# Table of distance to the site's neighbours and change in volume per atom for point defects in crystals that contain carbon

Table 1 lists the distance to the site's neighbours and change in volume per atom of 12 point defects in crystals that contain carbon. I calculated all values with MACE-MPA-0 in MACE.

| crystal | crystal structure | defect | mean distance to neighbours (Å) | change in volume (%) |
|---|---|---|---|---|
| NbAlWC | P6_3mc | Cd-doped, cell of 32 atoms | 2.980 | 1.2 |
| Si4Ge3C | Amm2 | Bi-doped, cell of 32 atoms | 2.597 | 3.0 |
| SiGe6C | P3m1 | Ga-doped, cell of 32 atoms | 2.404 | -0.3 |
| Al6C3N2 | R-3m | S-doped, cell of 33 atoms | 2.356 | 3.8 |
| Zr2CN | P4/mmm | 4.17% Hf | 2.342 | -0.2 |
| Ga2CS | P3m1 | 12.5% Cd, +2% biaxial strain in the (0001) plane | 2.290 | 2.2 |
| Zr5C3N2 | R-3m | Ti-doped, cell of 30 atoms | 2.270 | -1.2 |
| SiC | R3m | 14.3% In | 2.195 | 7.1 |
| TaSi3C4 | P3m1 | 12.5% N | 2.033 | -1.3 |
| Si2PbC3 | P3m1 | 16.7% B | 2.027 | 3.9 |
| Si5SnC6 | Cm | 5.56% B | 2.013 | 1.0 |
| SiCO4 | C222_1 | B-doped, cell of 24 atoms | 1.480 | -8.0 |

The changes in volume per atom and distances to the site's neighbours in the table do not vary together in any evident manner. Of the crystals in the table, SiC with 14.3% In has the largest change in volume per atom, 7.1 %, and B-doped SiCO4 has the smallest, -8.0 %.